### Calculated densities of states near the Fermi level for crystals that contain silver

Below are densities of states near the Fermi level of 10 crystals that contain silver. None of the values is measured. They were computed in Elk 10.4.9 with PBEsol. Before these calculations, each structure was relaxed with LDA. The mean atomic mass is not a calculated result. It follows from the formula.

```
crystal	structure	mean atomic mass (u)	DOS within 0.2 eV of the Fermi level (states/eV per atom)
Ni3Ag3Sn2	Pmm2	92.1	0.58
Li2AgBi	Heusler	82.7	0.30
YAg2	cubic Laves	101.5	0.86
Ag3Hg	Cu3Au type	131.1	0.25
ZnAg	CsCl type	86.6	0.24
MgAg	CsCl type	66.1	0.27
TiAg	P4/nmm	77.9	0.45
Ag3Au3Sn2	Pmm2	144.0	0.27
Ag3Au	Cmmm	130.1	0.28
CdAg	CsCl type	110.1	0.24
```

There is no clear pattern between the density of states near the Fermi level and the mean atomic mass in this data.